Gap between filled and empty levels and distance to the site's neighbours for a set of point defects in crystals that contain oxygen

For 14 point defects in crystals that contain oxygen we calculated the gap between filled and empty levels and distance to the site's neighbours with r2SCAN+rVV10, using the unnamed plane-wave code, and collected the results in the table below.

| crystal | crystal structure | defect | gap between filled and empty levels (eV) | mean distance to neighbours (Å) |
|---|---|---|---|---|
| InGaZnO4 | R3m | B-doped, cell of 28 atoms | 0.00 | 1.526 |
| CrO3 | Ama2 | 16.7% N | 0.86 | 1.618 |
| ZrHf3O8 | P-4m2 | 16.7% Si | 4.87 | 1.668 |
| SiO2 | I-42d | 6.25% Fe | 1.17 | 1.770 |
| MgZnO2 | R3m | 14.3% Al | 0.00 | 1.791 |
| AlPO4 | I-4 | Ga-doped, cell of 30 atoms | 6.24 | 1.817 |
| ZnO | wurtzite | P-doped, cell of 48 atoms | 0.00 | 2.009 |
| Zn3Pb5O8 | P4mm | Sb-doped, cell of 32 atoms | 0.00 | 2.074 |
| MgAl2O4 | Cmcm | 2.5% S | 5.47 | 2.194 |
| GaInO3 | P6_3/mmc | 25% Pb | 0.00 | 2.308 |
| ZnAlNO | Pmc2_1 | Cl-doped, cell of 32 atoms | 0.00 | 2.312 |
| MoO3 | Pnma | 2.08% Se | 1.42 | 2.405 |
| Li2O | Pnma | Rb-doped, cell of 48 atoms | 5.53 | 2.483 |
| SrTiO3 | I4/mcm | Mg-doped, cell of 40 atoms | 2.53 | 2.698 |

We see no clear connection between the gap between filled and empty levels and the distance to the site's neighbours of these crystals. The 5 crystals that contain zinc have a mean gap between filled and empty levels of 0.00 eV. The others have a mean of 3.12 eV.